The table lists defect formation energy and density of states near the Fermi level for 17 aluminium vacancies, calculated with PBE in VASP 6.6.1.

| crystal | crystal structure | defect | defect formation energy (eV) | DOS within 0.4 eV of the Fermi level (states/eV per atom) |
|---|---|---|---|---|
| Al12CoRu | Amm2 | Al vacancy (next to 9 Al and 2 Ru), cell of 27 atoms | 0.9 | 0.32 |
| Al2Cu | CdI2 type | Al vacancy, cell of 26 atoms | 1.1 | 0.31 |
| Al5Cu3 | Pmm2 | Al vacancy (site 2 of 4), cell of 31 atoms | 0.2 | 0.34 |
| TaNbAl6 | P4/mmm | Al vacancy (next to 8 Al, 2 Nb and 2 Ta), cell of 31 atoms | 2.6 | 0.32 |
| AlCu3 | P4/mmm | Al vacancy, cell of 31 atoms | 1.7 | 0.32 |
| Al3CoPtRh | P4mm | Al vacancy (next to 4 Pt and 4 Rh), cell of 23 atoms | 1.7 | 0.38 |
| Al3NiRu | I4mm | Al vacancy (next to 2 Al, 4 Ni and 4 Ru), cell of 24 atoms | 3.0 | 0.38 |
| Zr10Al6O | P-31m | Al vacancy, cell of 33 atoms | 2.1 | 0.87 |
| Al3NiCu2 | P2/m | Al vacancy (next to 6 Cu and 2 Ni), cell of 23 atoms | 0.9 | 0.27 |
| Al5W | P6_322 | Al vacancy (site 2 of 3), cell of 35 atoms | 2.0 | 0.27 |
| TiAl | P4/mmm | Al vacancy, cell of 31 atoms | 1.9 | 0.94 |
| LaAl2Pb2 | P-3m1 | Al vacancy, cell of 29 atoms | 0.3 | 0.49 |
| Ti2AlGa | Cmmm | Al vacancy, cell of 31 atoms | 2.5 | 0.88 |
| MgAl2 | Cmcm | Al vacancy (next to 8 Al and 4 Mg), cell of 35 atoms | 0.7 | 0.44 |
| TiTaNbAl9 | Fmm2 | Al vacancy (next to 8 Al, 2 Ta and 2 Ti), cell of 35 atoms | 2.5 | 0.39 |
| AlCu | P-1 | Al vacancy (next to 3 Al and 8 Cu), cell of 29 atoms | 1.5 | 0.25 |
| TiTaAl4 | Amm2 | Al vacancy (site 4 of 4), cell of 35 atoms | 2.0 | 0.46 |

Density of states near the Fermi level and defect formation energy look unrelated across these entries. The 3 crystals that contain tantalum have a mean defect formation energy of 2.4 eV, the others one of 1.5 eV. The defect formation energy ranges from 0.2 eV for the Al vacancy in Al5Cu3 to 3.0 eV for the Al vacancy in Al3NiRu. The defects carry no charge. Each energy assumes atoms are exchanged with the pure elements.